**Comparing point defects in crystals that contain nickel by distance to the site's neighbours and maximum atomic spin moment**

Here are 11 point defects in crystals that contain nickel with their distance to the site's neighbours and maximum atomic spin moment. Every value comes from a PBEsol calculation run in Quantum ESPRESSO.

| crystal | crystal structure | defect | mean distance to neighbours (Å) | max. spin moment of an atom (μB) |
|---|---|---|---|---|
| Fe3CoNiPt | P4mm | 16.7% Al | 2.59 | 2.9 |
| MnFe2Ni9 | Cmmm | 11.1% Ag | 2.58 | 3.3 |
| MnNiSb | half-Heusler | 25% Cu | 2.57 | 3.7 |
| Fe2Co2Ni7Pt | Pmm2 | 14.3% Cu | 2.52 | 2.8 |
| CoNiCu | P3m1 | 11.1% Li | 2.49 | 1.7 |
| AlNi | CsCl type | Co-doped, cell of 32 atoms | 2.47 | 0.9 |
| Ni | fcc | 12.5% Mn | 2.47 | 3.1 |
| Fe3Ni | Fm-3m | Mn-doped, cell of 32 atoms | 2.42 | 2.7 |
| Sr2NiMoO6 | I4/m | In-doped, cell of 40 atoms | 2.10 | 1.4 |
| NiO | R-3m | N-doped, cell of 28 atoms | 1.95 | 1.2 |
| Sr2NiWO6 | I4/m | 8.33% N | 1.87 | 1.3 |

Fe3CoNiPt with 16.7% Al has the largest distance to the site's neighbours in the table, at 2.59 Å, and Sr2NiWO6 with 8.33% N the smallest, at 1.87 Å. Look down the table and a trend appears: crystals whose distance to the site's neighbours is larger usually have a maximum atomic spin moment that is larger. Co-doped AlNi and In-doped Sr2NiMoO6 go against this trend. Co-doped AlNi has the larger distance to the site's neighbours (2.47 Å against 2.10 Å), yet its maximum atomic spin moment is smaller, at 0.9 μB against 1.4 μB. Averaged over the 3 crystals that contain oxygen, the distance to the site's neighbours is 1.97 Å. Averaged over all the others, it is 2.51 Å. The distance to the site's neighbours barely differs between CoNiCu with 11.1% Li (2.49 Å) and Ni with 12.5% Mn (2.47 Å), but the maximum atomic spin moment clearly does, at 1.7 μB and 3.1 μB.